## Calculated band gap, lattice parameter a and density for crystals with the antifluorite structure

Here we turn to 9 crystals with the antifluorite structure. Their band gap, lattice parameter a and density, as calculated with r2SCAN in GPAW 26.7.0, are listed in the table that follows. We should add that the mean atomic mass does not come from the calculations, since it is fixed by the chemical formula alone.

```
crystal  band gap (eV)  mean atomic mass (u)  a (Å)  density (g/cm³)
Ir2P               0.0                138.47   5.55           16.117
Co2P               0.0                 49.61   5.12            7.347
Ga2Cu              0.0                 67.66   5.76            7.063
Fe2Ni              0.0                 56.79   5.49            6.853
Li2Te              2.9                 47.16   6.53            3.376
Li2Se              3.5                 30.95   6.01            2.845
Ca2C               0.4                 30.72   6.27            2.480
Li2O               5.7                  9.96   4.62            2.010
Li2S               3.9                 15.31   5.71            1.636
```

Along Li2O 5.7 eV, Li2S 3.9 eV, Li2Se 3.5 eV, Li2Te 2.9 eV, where only one element changes and it descends its group, the band gap decreases at every step. On the whole, crystals with a higher mean atomic mass tend to have a smaller band gap, although the trend is not without exceptions. Looking closely, Li2Te and Ca2C do not fit the pattern. The mean atomic mass is 47.16 u for Li2Te and 30.72 u for Ca2C, while the band gap is 2.9 eV for Li2Te and 0.4 eV for Ca2C, so the band gap of Li2Te is larger. Among the crystals, 4 contain lithium. Their band gap averages 4.0 eV, and that of the others averages 0.1 eV.